Table of computed formation energy, density and volume per atom for crystals that contain arsenic

This table gives calculated values of the formation energy, density and volume per atom for 9 crystals that contain arsenic. The calculations used PBE and were carried out in Quantum ESPRESSO. Of the quantities listed, the mean atomic mass alone is taken from the formula and not from the calculations.

| crystal | formation energy (eV/atom) | density (g/cm³) | volume per atom (Å³) | mean atomic mass (u) |
|---|---|---|---|---|
| Al6AsPN4 (Cm) | -0.96 | 3.3 | 13.52 | 27.0 |
| Al3Ga3As2N4 (Cm) | -0.43 | 4.7 | 14.61 | 41.3 |
| Al5As2PN2 (R3m) | -0.49 | 3.3 | 17.40 | 34.4 |
| BaCu2As2 (C2/m) | -0.52 | 6.5 | 21.04 | 82.9 |
| AlInAsP (P3m1) | -0.35 | 4.1 | 24.90 | 61.9 |
| AsTe (rock salt) | 0.09 | 6.4 | 26.18 | 101.3 |
| Ga2In3As4P (Imm2) | -0.26 | 5.1 | 26.60 | 81.5 |
| HfSiGe3SnAs8 (Pm) | 0.09 | 5.0 | 27.12 | 81.6 |
| AlSbAsP (P3m1) | -0.12 | 3.7 | 28.59 | 63.7 |

The volume per atom ranges from 13.52 Å³ for Al6AsPN4 to 28.59 Å³ for AlSbAsP. A higher formation energy is, for the most part, accompanied by a larger volume per atom.

Al3Ga3As2N4 and BaCu2As2 do not follow the tendency. The formation energy is -0.43 eV/atom for Al3Ga3As2N4 and -0.52 eV/atom for BaCu2As2, so higher for Al3Ga3As2N4, while the volume per atom of Al3Ga3As2N4 (14.61 Å³) is smaller than that of BaCu2As2 (21.04 Å³). The 3 crystals that contain nitrogen have a mean volume per atom of 15.18 Å³, while the remaining crystals have a mean of 25.74 Å³.